Minimum direct gap and formation energy, computed for crystals of space group Pc

This table contains 10 crystals of space group Pc with their minimum direct gap and formation energy, calculated with PBEsol in Quantum ESPRESSO. Mean atomic mass is derived from the formula, not from the calculations.

```
crystal     minimum direct gap (eV)  mean atomic mass (u)  formation energy (eV/atom)
Li2AlGaO4                       4.1                 21.82                     -2.4231
BeAg2SiO4                       1.2                 39.60                     -1.7719
NaCuI2O6                        1.2                 43.63                     -0.6744
Li2BeSiO4                       6.3                 14.37                     -2.6984
ZrHfSe4                         0.7                 97.60                     -1.2581
NaLiI2O6                        2.3                 37.97                     -1.0162
BaHg2Si2S7                      1.8                 68.26                     -0.7288
Al4As3P                         1.3                 45.46                     -0.4687
Na2CaZrS4                       1.7                 38.19                     -1.5787
SnSiO4                          3.3                 35.13                     -2.1121
```

Among the crystals listed, minimum direct gap is largest for Li2BeSiO4 and smallest for ZrHfSe4, with 6.3 eV and 0.7 eV respectively. Crystals with a higher mean atomic mass tend to have a smaller minimum direct gap. BaHg2Si2S7 departs from the tendency relative to BeAg2SiO4: mean atomic mass 68.26 u against 39.60 u, minimum direct gap 1.8 eV against 1.2 eV. Its minimum direct gap is thus larger although its mean atomic mass is higher.